Data on crystals that contain tantalum: band gaps

Listed here are 8 crystals that contain tantalum together with their band gaps, which were computed with PBEsol using Quantum ESPRESSO 7.5. Each structure entered these calculations after a prior relaxation with PBE. The mean atomic mass needs no calculation of the crystal and is obtained from the formula alone.

| crystal | structure | band gap (eV) | mean atomic mass (u) |
|---|---|---|---|
| Ta2NbVC2 | P3m1 | 0.000 | 88 |
| Li2ScTaRh4 | R-3m | 0.000 | 81 |
| TaAlRu2 | P4/mmm | 0.000 | 103 |
| TaW2 | Fmmm | 0.000 | 183 |
| TaBiO4 | P-4m2 | 1.124 | 76 |
| TaAlPb2O6 | P4/mmm | 1.536 | 72 |
| Ta2O5 | Pmmn | 2.329 | 63 |
| ScTaO4 | Cmmm | 2.525 | 48 |

Taken separately, the 4 crystals that contain oxygen average 1.879 eV in band gap, and the rest average 0.000 eV. In general, a higher mean atomic mass goes along with a smaller band gap in this set.